Calculated maximum atomic spin moment and gap between filled and empty levels for point defects in crystals that contain sulfur

The table below lists the maximum atomic spin moment and gap between filled and empty levels of 8 point defects in crystals that contain sulfur, which I calculated with HSE06+D3(BJ) in the unnamed code. Before these calculations I had relaxed all crystal structures with r2SCAN+D3(BJ).

```
crystal	crystal structure	defect	max. spin moment of an atom (μB)	gap between filled and empty levels (eV)
AlGa7Se5S3	P3m1	Ge-doped, cell of 48 atoms	0.2	0.23
SiS2	P2_1/c	Bi-doped, cell of 36 atoms	0.2	1.00
Al3Ga5Se4S4	P3m1	P-doped, cell of 48 atoms	0.2	0.10
MoS2	R3m	Bi-doped, cell of 36 atoms	0.3	0.16
As2S3	P2_1/c	Cd-doped, cell of 40 atoms	0.3	0.96
Pt2Sn3S10	C2/m	As-doped, cell of 45 atoms	0.4	0.45
Ti2Sn3Se4S6	P3m1	S vacancy (site 2 of 6), cell of 44 atoms	0.6	0.00
GeS2	P4_2/nmc	Cr-doped, cell of 24 atoms	2.1	0.86
```

Set side by side, the maximum atomic spin moments and gaps between filled and empty levels of these crystals show no clear pattern. Of all entries, Bi-doped SiS2 comes out with the largest gap between filled and empty levels (1.00 eV). The smallest gap between filled and empty levels is that of the S vacancy in Ti2Sn3Se4S6, at 0.00 eV.